MACE-MPA-0 calculations in MACE 0.3.16 supply the mean nearest-neighbour distance and Poisson's ratio for the 20 crystals of four elements of this table.

```
crystal               mean nearest-neighbour distance (Å)  Poisson's ratio
KSrIn3P4 (P-43m)                                    2.794           0.4072
SrHgPCl (Pmm2)                                      2.719           0.3142
HfTiSiGe (P2_1/m)                                   2.577           0.2514
ZrHfSiB (P4/mmm)                                    2.562           0.2792
CaHfRu4Ge4 (C2/m)                                   2.546           0.3571
Zn4Cd3HgSe8 (R3m)                                   2.542           0.3355
NiPtSiGe (P4mm)                                     2.459           0.3510
Mn3Ga2Co6Si (I4/mmm)                                2.449           0.2741
ScAl2GaS6 (R3)                                      2.414           0.3268
Ni2Pt2Si3Ge (Pm)                                    2.393           0.3153
ZrTaCo4Si4 (C2/m)                                   2.331           0.2697
VMoSiC (P3m1)                                       2.227           0.3156
ZrHfTiN3 (C2/m)                                     2.201           0.2819
Si3Ge3SnC (Amm2)                                    2.187           0.3278
Mn6Zn2SeC (P4/mmm)                                  2.182           0.3354
Ta2V2C3N (Fmm2)                                     2.162           0.3398
RbHf2GaO6 (P4/mmm)                                  2.083           0.2698
LuAl2GaO6 (R3)                                      1.930           0.2940
SiGe2SnO8 (Pmmm)                                    1.887           0.2546
YBiH2O4 (Pm)                                        1.650           0.3117
```

The highest Poisson's ratio is found for KSrIn3P4 and the lowest for HfTiSiGe, with 0.4072 and 0.2514. Sorting the table by mean nearest-neighbour distance leaves the Poisson's ratio without a clear pattern. Averaged over the 3 crystals that contain zirconium, the Poisson's ratio is 0.2769, against 0.3165 for the rest. For ZrHfSiB and CaHfRu4Ge4, the mean nearest-neighbour distance is close, at 2.562 Å and 2.546 Å. The Poisson's ratio, at 0.2792 and 0.3571, is not.